## Net spin moments per atom across crystals that contain molybdenum

The table lists the net spin moments per atom of 13 crystals that contain molybdenum, calculated with TPSS in VASP. We relax all structures with PBE before these calculations. We take the mean atomic mass from the formula. It is not a calculation result.

```
crystal              mean atomic mass (u)  net moment per atom (μB)
TaCo6Mo (P4/mmm)                    78.81                      0.25
NbCo6Mo (P4/mmm)                    67.81                      0.26
ZrHf2MoO8 (Amm2)                    56.01                      0.17
Co6WMo (P-6m2)                      79.17                      0.25
La2ZnMo3O10 (I-4m2)                 49.44                      0.09
TiIrMo2O8 (P2/m)                    46.66                      0.25
Co6WMo (P4/mmm)                     79.17                      0.23
FeMo3 (R-3m)                        85.92                      0.00
HfMoSe4 (P-4m2)                     98.39                      0.33
MoO2 (P4_2/mnm)                     42.65                      0.67
HfIrMo2O8 (C2/m)                    57.55                      0.25
TaNb2Co8Mo (P-4m2)                  77.85                      0.33
AlCo6Mo (P4/mmm)                    59.57                      0.54
```

The mean atomic mass gives no useful indication of the net spin moment per atom here. The net spin moment per atom ranges from 0.00 μB for FeMo3 up to 0.67 μB for MoO2.